The table below lists the elastic constant C44, shear modulus, Debye temperature and elastic constant C13 of 13 crystals of three elements, as I calculated them with PBEsol in the unnamed code.

```
crystal	structure	C44 (GPa)	shear modulus (GPa)	elastic Debye temperature (K)	C13 (GPa)
NbIrRu2	P4/mmm	227.90	166.88	469.5	242.46
TiCuRu2	P4/mmm	155.78	82.68	409.7	225.59
NbWMo2	P4/mmm	100.11	119.38	413.3	162.60
ZrPd7As2	I4/mmm	68.83	45.78	282.4	156.03
TaSeN	P4/nmm	64.68	66.30	342.1	135.02
Ti2GaCu	P4/mmm	106.34	60.11	413.0	120.40
ScIrAs	P-62m	69.27	80.50	361.0	118.90
ZrCdN2	P3m1	23.95	58.35	403.0	99.43
AlIn3N4	P3m1	52.25	61.12	430.5	96.30
Ni2CuSn3	R-3c	78.80	48.77	306.7	88.08
ZnCuS2	P-4m2	36.39	23.37	293.6	78.42
Hg5Se2S3	I-4m2	22.80	15.01	155.8	51.16
AlAuTe2	I-42d	26.87	19.86	185.8	48.83
```

The Debye temperature tends to grow with the shear modulus, with some exceptions. The tendency does not hold for TiCuRu2 and AlIn3N4. The shear modulus of TiCuRu2 is higher (82.68 GPa against 61.12 GPa), but its Debye temperature (409.7 K) is lower than that of AlIn3N4 (430.5 K). The shear modulus ranges from 15.01 GPa for Hg5Se2S3 to 166.88 GPa for NbIrRu2.